Band gap and electronic permittivity for crystals that contain magnesium

This table holds calculated band gap and electronic permittivity for 9 crystals that contain magnesium. The method was r2SCAN+D3(BJ), and the program was the unnamed code. The crystal structures were relaxed beforehand with r2SCAN. The column of mean atomic mass needs no calculation. The formula fixes it. Not every crystal here is known to be makeable. Some exist only on paper. These calculations do not settle that question.

| crystal | structure | mean atomic mass (u) | band gap (eV) | electronic relative permittivity |
|---|---|---|---|---|
| Mg2Cd2Te3S | Cm | 86 | 1.661 | 5.835 |
| CaMgSe2 | C2/m | 56 | 2.682 | 4.411 |
| MgSnO3 | R-3 | 38 | 3.541 | 3.565 |
| Mg2Zn3CdO6 | Cm | 38 | 1.619 | 3.878 |
| MgSc2GeO6 | P2_1/c | 28 | 5.018 | 4.225 |
| Mg2Cd2TeS3 | Cm | 62 | 1.461 | 5.017 |
| LaMg2TaO6 | C2/m | 46 | 3.685 | 3.871 |
| MgSe | wurtzite | 52 | 3.352 | 4.235 |
| MgHfO3 | R-3 | 50 | 5.620 | 3.709 |

Top of the range in electronic permittivity: Mg2Cd2Te3S, 5.835. Bottom: MgSnO3, 3.565. In most cases, where the electronic permittivity is higher, the mean atomic mass is higher. The trend fails for MgSc2GeO6 against MgHfO3. Electronic permittivity: 4.225 and 3.709. Mean atomic mass: 28 u and 50 u. The mean atomic mass of MgSc2GeO6 is lower despite the higher electronic permittivity.